Calculated values of elastic constant C33, elastic constant C13, elastic constant C12 and density for crystals of two elements

The table below lists the elastic constant C33, elastic constant C13, elastic constant C12 and density of 13 crystals of two elements. All values were calculated with SevenNet-l3i5 in SevenNet 0.13.0.

```
crystal	structure	C33 (GPa)	C13 (GPa)	C12 (GPa)	density (g/cm³)
InP	R-3m	75.7	20.0	35.1	4.474
Fe2Re	P6_3/mmc	433.2	175.1	162.2	14.020
SiO2	P4_12_12	46.4	-5.5	2.9	2.158
CuO	P6_3mc	134.5	112.2	137.6	5.650
Si9Sn7	R3m	98.3	34.6	35.5	4.202
Ta3S4	P6_3/m	186.3	73.5	45.0	8.284
AlCu2	I4/mmm	180.2	116.1	136.5	6.720
Sn3N4	P6_3/m	224.8	64.5	88.8	5.627
LaMg7	P4/mmm	35.2	32.9	19.6	2.518
SiSn	NiAs type	95.9	50.6	42.4	5.280
Ni2Ge3	P-3m1	133.2	101.6	107.2	7.590
AlNi2	I4/mmm	225.3	193.2	154.9	6.925
FeCu3	P4/mmm	247.3	153.5	113.8	8.559
```

On the whole, the crystals with the higher elastic constant C12 are also those with the higher elastic constant C13. One exception is CuO. Its elastic constant C12 of 137.6 GPa exceeds the 113.8 GPa of FeCu3, but its elastic constant C13 (112.2 GPa) is lower than that of FeCu3 (153.5 GPa). For the 3 crystals that contain silicon, the mean elastic constant C13 is 26.6 GPa. It is 104.3 GPa for all other crystals. The elastic constant C13 is highest for AlNi2 (193.2 GPa). It is lowest for SiO2 (-5.5 GPa).